Maximum shift of a host atom and density of states near the Fermi level of oxygen interstitials from calculation

Listed below are 15 oxygen interstitials with their maximum shift of a host atom and density of states near the Fermi level, all calculated with PBEsol in VASP.

```
crystal,crystal structure,defect,max. shift of a host atom (Å),DOS within 0.4 eV of the Fermi level (states/eV per atom)
Ti2N,I4_1/amd,"O interstitial, cell of 31 atoms",0.057,0.48
FeNi,R-3m,"O interstitial, cell of 33 atoms",0.130,1.11
Hf2TiC3,P-3m1,"O interstitial, cell of 25 atoms",0.238,0.17
ZrHf2CN2,P-3m1,"O interstitial, cell of 25 atoms",0.242,0.19
TiAl2,Cmmm,"O interstitial, cell of 37 atoms",0.261,0.49
MgSi2,R-3m,"O interstitial, cell of 49 atoms",0.271,0.22
MoB2,R-3m,"O interstitial, cell of 25 atoms",0.344,0.23
WMoN2,P6_3/mmc,"O interstitial, cell of 33 atoms",0.363,0.34
Si3Ge2SnC2,R3m,"O interstitial, cell of 33 atoms",0.435,0.11
Si11C,Cm,"O interstitial, cell of 37 atoms",0.490,0.10
CrWB8,C2/m,"O interstitial, cell of 31 atoms",0.526,0.15
InPt5P,P4/mmm,"O interstitial, cell of 29 atoms",0.535,0.32
CuO,P4_2/mmc,"O interstitial, cell of 33 atoms",0.688,0.52
Al2PN,R-3m,"O interstitial, cell of 29 atoms",0.707,0.17
CaHgBi,half-Heusler,"O interstitial, cell of 25 atoms",0.838,0.47
```

The O interstitial in FeNi has the highest density of states near the Fermi level in the table, at 1.11 states/eV per atom, and the O interstitial in Si11C the lowest, at 0.10 states/eV per atom. Comparing maximum shift of a host atom with density of states near the Fermi level across the entries reveals no clear pattern. Mean density of states near the Fermi level: 0.14 states/eV per atom for the 4 crystals that contain carbon, 0.41 states/eV per atom for the others.